# Crystals of space group P6/mmm compared by density and volume per atom

I ran MACE-MPA-0 calculations in MACE for 10 crystals of space group P6/mmm, and the table collects the resulting density and volume per atom.

```
crystal   density (g/cm³)  volume per atom (Å³)
GaRu2              10.354                  14.5
InCu2               8.680                  15.4
GaNi2               8.629                  12.0
MgCo6Ge6            7.880                  13.2
LaFe3Sn2            7.843                  19.2
EuAl3Ru2            6.761                  17.8
KIn9Co2             6.696                  24.6
ErSi2               6.579                  18.8
CaAl9Pt2            4.949                  18.8
Si2Sn               4.670                  20.7
```

The volumes per atom range from 12.0 Å³ for GaNi2 up to 24.6 Å³ for KIn9Co2. The volume per atom and the density largely move against each other: the larger the one, the lower the other, as a rule.

The rule does not hold for GaRu2 compared with GaNi2. Its volume per atom is larger (14.5 Å³ versus 12.0 Å³), but its density is higher (10.354 g/cm³ versus 8.629 g/cm³). Although GaRu2 has more volume per atom than GaNi2, it ends up denser. Its atoms average 90.62 u, while those of GaNi2 average 62.37 u, and with density defined as mean atomic mass over volume per atom, this mass difference is what decides the matter.